For 18 crystals that contain sulfur we calculated the volume per atom and Debye temperature with PET-MAD-S 1.6, using UPET, and the results are collected in the table below.

| crystal | structure | volume per atom (Å³) | elastic Debye temperature (K) |
|---|---|---|---|
| Cd12TeSeS10 | P1 | 26.33 | 200 |
| BeCd3SeS3 | P3m1 | 23.34 | 196 |
| Mg4Ga2Ag2Se3S5 | P1 | 23.45 | 259 |
| Pb4TeSeS2 | P2/m | 29.50 | 187 |
| MgZn4S5 | I-4m2 | 20.16 | 354 |
| ZnHg2SeS2 | Cm | 24.78 | 190 |
| Cd3HgTe2SeS | P3m1 | 31.14 | 145 |
| InSbS2O2 | Cmmm | 17.39 | 355 |
| Cd4PbS5 | I4/mmm | 21.54 | 273 |
| Mg7Te5SeS | Cm | 30.74 | 216 |
| Zn2Cd2TeSe2S | P3m1 | 26.21 | 217 |
| Hg5TeS4 | I-4m2 | 27.84 | 146 |
| Sn4Se3S5 | Cm | 24.86 | 262 |
| Mg3CdSeS3 | Pmm2 | 24.12 | 289 |
| InAuS3 | Cc | 24.17 | 193 |
| AlGaIn2S6 | R3 | 19.83 | 316 |
| Sn2SeS3 | R-3m | 24.41 | 272 |
| Zr2TiSnS8 | C2/m | 22.98 | 321 |

The volume per atom tends to run against the Debye temperature, being smaller for most crystals whose Debye temperature is higher. Sn4Se3S5 and BeCd3SeS3 go against this tendency: with a Debye temperature of 262 K, Sn4Se3S5 exceeds BeCd3SeS3 (196 K) in this respect, yet its volume per atom, 24.86 Å³, is larger than that of BeCd3SeS3, 23.34 Å³.